# Results for crystals that contain gallium: minimum direct gaps

Calculations with rSCAN, run in GPAW 26.7.0, provide the minimum direct gaps of the 10 crystals that contain gallium below. The calculations use crystal structures relaxed beforehand with another method, PBEsol. The calculations do not produce the mean atomic mass. The formula alone determines it.

| crystal | structure | minimum direct gap (eV) | mean atomic mass (u) |
|---|---|---|---|
| Ga2O3 | R-3c | 3.6 | 37.5 |
| ScGa3O6 | Cm | 3.4 | 35.0 |
| ScGa2InO6 | Cm | 3.0 | 39.5 |
| Ga3AlN4 | P3m1 | 3.0 | 36.5 |
| GaInO3 | R3c | 2.4 | 46.5 |
| Al2GaP3 | C222 | 1.9 | 36.1 |
| AlGaIn2Se6 | Cm | 1.6 | 80.0 |
| AlGa2As3 | I-4m2 | 1.4 | 65.2 |
| GaAs | wurtzite | 0.9 | 72.3 |
| AlGaIn2As4 | Pmm2 | 0.8 | 78.3 |

As a rule, the mean atomic mass is lower where the minimum direct gap is larger, with some exceptions. ScGa2InO6 runs against this trend. Its minimum direct gap is larger than that of Al2GaP3 (3.0 eV against 1.9 eV), yet its mean atomic mass is higher (39.5 u against 36.1 u). The table places Ga2O3 at the top in minimum direct gap with 3.6 eV and AlGaIn2As4 at the bottom with 0.8 eV.

The calculations leave open whether all of these crystals can be made, and some of them exist only on paper.